This table collects the calculated substitution energy, distance to the site's neighbours and change in volume per atom of 10 point defects in crystals that contain silicon. MACE serves for all calculations, which use MACE-MPA-0.

\begin{tabular}{lrrrrr}
\hline
crystal & crystal structure & defect & substitution energy (eV) & mean distance to neighbours (Å) & change in volume (\%) \\
\hline
MgSiO3 & Pnma & Se-doped, cell of 40 atoms & 8.176 & 2.32 & 6.410 \\
NbSi5C6 & P3m1 & B-doped, cell of 48 atoms & 1.744 & 1.93 & 0.653 \\
CrWSi4 & C2/m & Co-doped, cell of 36 atoms & 1.182 & 2.57 & -0.157 \\
SiCO4 & C222\_1 & Al-doped, cell of 24 atoms & 0.935 & 1.76 & -0.456 \\
SiGe5N8 & R-3m & B-doped, cell of 28 atoms & 0.714 & 1.74 & -4.167 \\
Si7Ge & P2\_1/m & Ga-doped, cell of 32 atoms & 0.334 & 2.39 & 0.686 \\
CoSi & CsCl type & Ru-doped, cell of 32 atoms & 0.107 & 2.45 & 1.671 \\
Si3GeO8 & R-3 & Al-doped, cell of 24 atoms & -0.051 & 1.94 & 1.633 \\
Ti2Si3Ge & P2 & As-doped, cell of 36 atoms & -0.142 & 2.72 & -0.147 \\
SiC & P3m1 & O-doped, cell of 70 atoms & -1.228 & 2.03 & 0.086 \\
\hline
\end{tabular}

Of all entries, Se-doped MgSiO3 shows the highest substitution energy, at 8.176 eV, while O-doped SiC shows the lowest substitution energy, at -1.228 eV. Across the table, the distance to the site's neighbours gives no clear indication of the substitution energy. For the 3 entries that contain oxygen, the average substitution energy comes to 3.020 eV, while the remaining entries average 0.387 eV.

We consider only neutral defects, and their energies use the pure elements as reference for added or removed atoms.